### The bulk modulus, density and shear modulus of crystals that contain scandium

This table holds calculated values, not measured ones: the bulk modulus, density and shear modulus of 10 crystals that contain scandium, obtained with MACE-MPA-0 in MACE.

| crystal | bulk modulus (GPa) | density (g/cm³) | shear modulus (GPa) |
|---|---|---|---|
| ScGa4In3O12 (C2/m) | 162.0 | 6.028 | 70.68 |
| Y2Sc2InN5 (P1) | 173.0 | 5.725 | 117.91 |
| Y2Sc2AlInN6 (P2/m) | 181.2 | 5.493 | 107.96 |
| Sc2HfO5 (Cmc2_1) | 155.4 | 5.272 | 67.44 |
| Sc3AlGa2N6 (C2/m) | 177.3 | 4.975 | 107.97 |
| Sc2Al2As3N (I4/mmm) | 89.3 | 4.406 | 49.43 |
| Sc2O3 (Pnma) | 137.3 | 4.311 | 62.66 |
| ScNbSi2O8 (I-4m2) | 199.0 | 4.112 | 86.52 |
| ScAl3N4 (Pm-3m) | 222.0 | 3.995 | 150.46 |
| Sc3AlN (Pm-3m) | 104.8 | 3.409 | 79.81 |

On the whole, the bulk modulus is higher where the shear modulus is higher, though not in every case. Compare Y2Sc2InN5 with ScNbSi2O8. Although Y2Sc2InN5 has the higher shear modulus, 117.91 GPa against 86.52 GPa, its bulk modulus of 173.0 GPa is lower than that of ScNbSi2O8, 199.0 GPa. The mean shear modulus is 71.83 GPa for the 4 crystals that contain oxygen and 102.26 GPa for all other crystals here. The shear modulus ranges from 49.43 GPa for Sc2Al2As3N to 150.46 GPa for ScAl3N4.